We compute the density of states near the Fermi level, substitution energy and distance to the site's neighbours of 13 gallium-doped crystals with r2SCAN, using the unnamed code, and collect the results in the table.

| crystal | crystal structure | defect | DOS within 0.4 eV of the Fermi level (states/eV per atom) | substitution energy (eV) | mean distance to neighbours (Å) |
|---|---|---|---|---|---|
| Cu | fcc | Ga-doped, cell of 27 atoms | 0.3 | -0.475 | 2.551 |
| TaNb3Al12 | P2/m | Ga-doped, cell of 32 atoms | 0.2 | 0.098 | 2.821 |
| In | I4/mmm | Ga-doped, cell of 32 atoms | 0.4 | 0.262 | 3.282 |
| MoN | P6_3/mmc | Ga-doped, cell of 32 atoms | 0.4 | 2.080 | 2.295 |
| ThLaPt4Si4 | Cmmm | Ga-doped, cell of 30 atoms | 0.5 | 0.110 | 2.649 |
| NiSi2 | fluorite | Ga-doped, cell of 24 atoms | 0.3 | 3.637 | 2.488 |
| AlB2 | P6/mmm | Ga-doped, cell of 72 atoms | 0.1 | 3.517 | 1.963 |
| WSi2 | I4/mmm | Ga-doped, cell of 27 atoms | 0.2 | 4.685 | 2.671 |
| TaSi4C5 | P3m1 | Ga-doped, cell of 40 atoms | 0.1 | -0.305 | 2.029 |
| FeCo3B4 | Pm | Ga-doped, cell of 32 atoms | 0.4 | 2.284 | 2.244 |
| VSiC2 | P3m1 | Ga-doped, cell of 48 atoms | 0.4 | 1.164 | 2.014 |
| PbO2 | Pnma | Ga-doped, cell of 24 atoms | 0.7 | -0.107 | 2.192 |
| ScB2 | P6/mmm | Ga-doped, cell of 24 atoms | 0.3 | 2.342 | 2.008 |

The table places Ga-doped WSi2 at the top in substitution energy, with 4.685 eV, and Ga-doped Cu at the bottom, with -0.475 eV. Sorting by the density of states near the Fermi level leaves the substitution energy without any clear pattern. The mean substitution energy reaches 2.714 eV among the 3 crystals that contain boron and 1.115 eV among the rest. The energies given are for neutral defects and for exchange of atoms with the pure elements.